Calculated effective electron mass and minimum direct gap of crystals that contain magnesium

The table lists the effective electron mass and minimum direct gap of 8 crystals that contain magnesium. We calculate all values with LDA in FLEUR. All calculations use structures that we first relax with PBEsol.

| crystal | electron mass (mₑ) | minimum direct gap (eV) |
|---|---|---|
| MgO (rock salt) | 0.349 | 4.67 |
| CaMgO2 (R-3m) | 0.692 | 4.34 |
| MgZnO2 (R-3m) | 0.273 | 2.94 |
| Mg3CdS4 (P-43m) | 0.221 | 2.50 |
| Mg2FeH6 (Fm-3m) | 0.746 | 1.74 |
| MgHgS2 (P-4m2) | 0.134 | 0.96 |
| KNaMg2As2 (P4mm) | 0.113 | 0.86 |
| MgZn2CdO4 (Amm2) | 0.175 | 0.67 |

The table spans effective electron mass values between 0.113 mₑ, for KNaMg2As2, and 0.746 mₑ, for Mg2FeH6. A larger effective electron mass mostly goes with a larger minimum direct gap in this set. Compared with MgO, Mg2FeH6 has a larger effective electron mass (0.746 mₑ against 0.349 mₑ), yet a smaller minimum direct gap (1.74 eV against 4.67 eV), contrary to the trend.